This data set lists the electron affinity, minimum direct gap and ionisation energy of 13 films with (110) faces, all calculated with TPSS in VASP. Structural relaxation was done beforehand with r2SCAN, and the values here were calculated on those structures.

| crystal | crystal structure | film | electron affinity (eV) | minimum direct gap (eV) | ionisation energy (eV) |
|---|---|---|---|---|---|
| SnO2(110) | rutile | 13.5 Å | 6.5 | 1.117 | 7.5 |
| InN(110) | zinc blende | 16.1 Å | 4.8 | 0.262 | 5.0 |
| ZnF2(110) | rutile | 6.8 Å | 4.7 | 3.655 | 8.4 |
| AlP(110) | zinc blende | 17.4 Å | 4.5 | 1.611 | 5.7 |
| ZnO(110) | zinc blende | 6.4 Å | 4.4 | 1.443 | 5.8 |
| Cd2TeSe(110) | Pmn2_1 | 8.0 Å | 4.3 | 1.176 | 5.4 |
| GaAgSe2(110) | I-42d | 8.4 Å | 4.1 | 1.632 | 5.7 |
| InSb(110) | zinc blende | 11.7 Å | 3.9 | 0.690 | 4.5 |
| LiInO2(110) | I4_1/amd | 7.7 Å | 3.6 | 1.676 | 5.2 |
| ZnSe(110) | zinc blende | 6.0 Å | 3.5 | 2.179 | 5.7 |
| Na2PtH6(110) | Fm-3m | 10.2 Å | 2.4 | 4.053 | 6.4 |
| NaI(110) | rock salt | 11.3 Å | 2.1 | 3.518 | 5.6 |
| H4BrN(110) | P-43m | 8.4 Å | 1.6 | 3.983 | 5.6 |

Of all crystals in the table, SnO2(110) has the largest electron affinity (6.5 eV) and H4BrN(110) the smallest (1.6 eV). In most cases, a crystal whose electron affinity is larger has a minimum direct gap that is smaller, although there are exceptions. ZnF2(110) and InSb(110) go against this tendency. The electron affinity of ZnF2(110) (4.7 eV) is larger than that of InSb(110) (3.9 eV), yet its minimum direct gap (3.655 eV) is larger than the minimum direct gap of InSb(110) (0.690 eV). If the table is split into the 3 crystals that contain oxygen and the rest, the mean electron affinity is 4.8 eV for the first group and 3.6 eV for the second.